### Crystals of space group Pnma that contain tellurium: maximum zone-centre phonon frequency without LO shift, density and lattice parameter b

The table below gives the calculated maximum zone-centre phonon frequency without LO shift, density and lattice parameter b of 7 crystals of space group Pnma that contain tellurium, obtained with PBEsol in the unnamed code.

| crystal | max. phonon at Γ, no LO shift (cm⁻¹) | density (g/cm³) | b (Å) |
|---|---|---|---|
| SnTeO4 | 780 | 4.89 | 6.068 |
| InTlTe | 96 | 8.42 | 5.599 |
| KTlTe | 130 | 5.73 | 5.428 |
| RbTlTe | 107 | 5.67 | 5.110 |
| TlAgTe | 142 | 9.08 | 4.829 |
| TlHgTe | 96 | 10.19 | 4.800 |
| ThTe2 | 158 | 8.89 | 4.487 |

The lattice parameter b generally runs against the density: where one is higher, the other is usually smaller. Not every pair fits. InTlTe has a density of 8.42 g/cm³ and RbTlTe one of 5.67 g/cm³, yet the lattice parameter b of InTlTe (5.599 Å) is larger than that of RbTlTe (5.110 Å). Of these crystals, SnTeO4 has the largest lattice parameter b, at 6.068 Å, whilst ThTe2 has the smallest lattice parameter b, at 4.487 Å.